## Calculated mean nearest-neighbour distance and density of crystals of space group P4/mmm

Listed are 6 crystals of space group P4/mmm together with their mean nearest-neighbour distance and density. The values were calculated in Quantum ESPRESSO 7.5 with PBEsol. No calculation enters the mean atomic mass, which is determined by the formula of each crystal. These results do not indicate whether every crystal listed can be prepared. Some of them have not been made and exist only in calculations.

| crystal | mean atomic mass (u) | mean nearest-neighbour distance (Å) | density (g/cm³) |
|---|---|---|---|
| CsNaCl2 | 56.7 | 3.242 | 2.75 |
| TaMoN2 | 76.2 | 2.164 | 12.43 |
| Al4CuPt | 61.1 | 2.520 | 6.10 |
| TiMoPb2O6 | 65.4 | 2.113 | 8.85 |
| Zr3SnPb2O9 | 63.4 | 2.238 | 7.44 |
| TiSnPb2O6 | 67.7 | 2.130 | 8.79 |

For most pairs of crystals in the table, the one with the higher density has the smaller mean nearest-neighbour distance. The tendency does not hold for TaMoN2 and TiMoPb2O6. With a density of 12.43 g/cm³, TaMoN2 exceeds TiMoPb2O6 (8.85 g/cm³) in this respect, but its mean nearest-neighbour distance of 2.164 Å is larger than that of TiMoPb2O6, which is 2.113 Å. At the upper end of the mean nearest-neighbour distance values stands CsNaCl2, with 3.242 Å. At the lower end stands TiMoPb2O6, with 2.113 Å.